The table collects rSCAN results from VASP 6.6.1 for the band gaps of 7 crystals of space group P-6m2. We use crystal structures that were previously relaxed with r2SCAN+rVV10. We take the mean atomic mass from the formula, so it does not depend on the calculations.

```
crystal  mean atomic mass (u)  band gap (eV)
GaBN2                    27.1           1.74
BN                       12.4           4.88
GaBAs2                   57.6           0.27
InBN2                    38.4           0.00
AlBN2                    16.5           2.77
CdSnTe2                 121.6           0.00
GaBSb2                   81.0           0.00
```

Moving one element down its group gives the series AlBN2 2.77 eV, GaBN2 1.74 eV, InBN2 0.00 eV, and the band gap drops at each step. Crystals with a larger band gap tend to have a lower mean atomic mass, although the trend is not strict. GaBAs2 departs from this trend: its band gap is larger than that of InBN2 (0.27 eV against 0.00 eV), yet its mean atomic mass is higher (57.6 u against 38.4 u). Crystals that contain nitrogen, 4 in number, reach a mean band gap of 2.35 eV, while the others reach 0.09 eV.